A table of shear modulus and elastic constant C11 for crystals of space group R-3

For 11 crystals of space group R-3, the shear modulus and elastic constant C11 given below were calculated with MACE-MPA-0 in MACE.

| crystal | shear modulus (GPa) | C11 (GPa) |
|---|---|---|
| La2CoNiSe6 | 17.8 | 108.24 |
| Ni5CuSe6 | 19.8 | 133.77 |
| MgGeS3 | 24.1 | 120.15 |
| MnFeC2O6 | 35.6 | 179.01 |
| LiTaO3 | 37.8 | 205.61 |
| Na2NbOsO6 | 51.9 | 224.92 |
| CaLu2CrO6 | 53.4 | 249.00 |
| TiCdB2O6 | 59.3 | 291.25 |
| ZrMnB2O6 | 64.9 | 272.00 |
| AlGa8Ni6 | 67.4 | 206.55 |
| MgZrO3 | 68.8 | 262.47 |

The lowest shear modulus, 17.8 GPa, belongs to La2CoNiSe6, and the highest, 68.8 GPa, to MgZrO3. Ordered by elastic constant C11, the crystals fall roughly into the same order of shear modulus. Compared with AlGa8Ni6, CaLu2CrO6 has a higher elastic constant C11 (249.00 GPa against 206.55 GPa) but a lower shear modulus (53.4 GPa against 67.4 GPa), contrary to the trend. The same irregularity appears for TiCdB2O6 relative to MgZrO3: a higher elastic constant C11 of 291.25 GPa, compared with 262.47 GPa, goes with a lower shear modulus of 59.3 GPa, compared with 68.8 GPa. Crystals that contain oxygen, 7 in number, average 53.1 GPa in shear modulus, while the remainder average 32.3 GPa. LiTaO3 and AlGa8Ni6 have nearly the same elastic constant C11, 205.61 GPa and 206.55 GPa, but clearly different values of shear modulus, 37.8 GPa and 67.4 GPa.